PBE calculations in VASP 6.6.1 give the mean nearest-neighbour distance, formation energy and density of the 9 crystals that contain scandium listed here. The mean atomic mass follows directly from each formula.

| crystal | mean atomic mass (u) | mean nearest-neighbour distance (Å) | formation energy (eV/atom) | density (g/cm³) |
|---|---|---|---|---|
| Sc4Zr3O12 (R-3) | 34.0 | 2.0802 | −3.432 | 4.59 |
| Sc2TiAlO6 (R32) | 26.1 | 1.8742 | −3.001 | 3.64 |
| ScTaPb2O6 (Fm-3m) | 73.6 | 2.1902 | −2.363 | 8.86 |
| ScIn3O6 (R32) | 48.5 | 2.1273 | −2.036 | 6.22 |
| Y3Sc4N7 (C2/m) | 38.9 | 2.2977 | −1.786 | 5.00 |
| ScN (zinc blende) | 29.5 | 2.1196 | −1.615 | 3.34 |
| ScPt3B (Pm-3m) | 128.2 | 2.3034 | −0.638 | 13.82 |
| YSc2Al2Sb5 (R3m) | 84.2 | 2.9105 | −0.483 | 5.41 |
| ScVW (Imma) | 93.2 | 2.8045 | 0.110 | 8.74 |

At 13.82 g/cm³, the density of ScPt3B is the highest in the table. At 3.34 g/cm³, that of ScN is the lowest. The density mostly rises with the mean atomic mass: a higher mean atomic mass tends to mean a higher density.

ScN and Sc2TiAlO6 run against this: ScN has the higher mean atomic mass (29.5 u against 26.1 u), yet its density is lower (3.34 g/cm³ against 3.64 g/cm³). The lower density of ScN compared with Sc2TiAlO6 comes from its volume per atom, 14.66 Å³ against 11.88 Å³. This more than offsets its heavier atoms.